**Crystals that contain tin: computed formation energy and minimum optical phonon frequency**

Calculated values of the formation energy and minimum optical phonon frequency are reported for 7 crystals that contain tin. All calculations were performed with the unnamed plane-wave code at the r2SCAN+rVV10 level.

```json
[
  {"crystal": "BaSnO2 (P4mm)", "formation energy (eV/atom)": -2.14, "min. optical phonon at Γ (cm⁻¹)": 137.36},
  {"crystal": "Ti2ZnSn (Pmmm)", "formation energy (eV/atom)": -0.30, "min. optical phonon at Γ (cm⁻¹)": 116.70},
  {"crystal": "HfSnS4 (P2/m)", "formation energy (eV/atom)": -1.18, "min. optical phonon at Γ (cm⁻¹)": 47.91},
  {"crystal": "AlSnTe3 (P-31m)", "formation energy (eV/atom)": -0.28, "min. optical phonon at Γ (cm⁻¹)": 31.90},
  {"crystal": "SnAsBr (P3m1)", "formation energy (eV/atom)": -0.33, "min. optical phonon at Γ (cm⁻¹)": -27.76},
  {"crystal": "TiSnS4 (P2/m)", "formation energy (eV/atom)": -1.03, "min. optical phonon at Γ (cm⁻¹)": -96.98},
  {"crystal": "TaInSn2O6 (P4/mmm)", "formation energy (eV/atom)": -1.88, "min. optical phonon at Γ (cm⁻¹)": -229.76}
]
```

For the crystals considered here, formation energy and minimum optical phonon frequency vary largely independently of each other.

Negative entries in the table denote imaginary phonon frequencies, which indicate that the structure is not stable in this form.